We take 11 films with (11-20) faces that contain tin and compare their band gap and electron affinity, calculated with PBE using Quantum ESPRESSO.

```
crystal            crystal structure                    film  band gap (eV)  electron affinity (eV)
Mg2Sn2As3P(11-20)                  –   9 Å, P at the surface            0.6                   4.532
MgSnAs2(11-20)                     –  9 Å, As at the surface            0.6                   4.518
Ge2SnPb(11-20)                  P3m1                   4.5 Å            0.4                   4.214
GeSnTeSe(11-20)                  R3m                   6.3 Å            0.5                   4.178
SnGeSiC(11-20)                  P3m1                   3.8 Å            0.7                   3.989
SnPbSeS(11-20)                   R3m                   6.4 Å            0.5                   3.909
HgSnPN(11-20)                   P3m1                   3.9 Å            1.3                   3.896
SnPb4Se5(11-20)                 R-3m                   8.7 Å            1.0                   3.648
SiSn(11-20)                     R-3m         6.4 Å, H-capped            1.2                   3.615
Si3Sn(11-20)                     R3m        10.2 Å, H-capped            1.0                   3.591
Sn5Se3S2(11-20)                 R-3m                   4.2 Å            1.3                   3.536
```

Crystals with a larger band gap tend to have a smaller electron affinity, though not in every case. HgSnPN(11-20) breaks this: its band gap is larger than that of Si3Sn(11-20), 1.3 eV against 1.0 eV, yet its electron affinity is larger, 3.896 eV against 3.591 eV. Mg2Sn2As3P(11-20) and Ge2SnPb(11-20) likewise go against the tendency. Although Mg2Sn2As3P(11-20) has a larger band gap than Ge2SnPb(11-20) (0.6 eV and 0.4 eV), the electron affinity of Mg2Sn2As3P(11-20) is larger (4.532 eV and 4.214 eV). Split the table: the 3 crystals that contain silicon average 3.732 eV in electron affinity, the remaining ones 4.054 eV.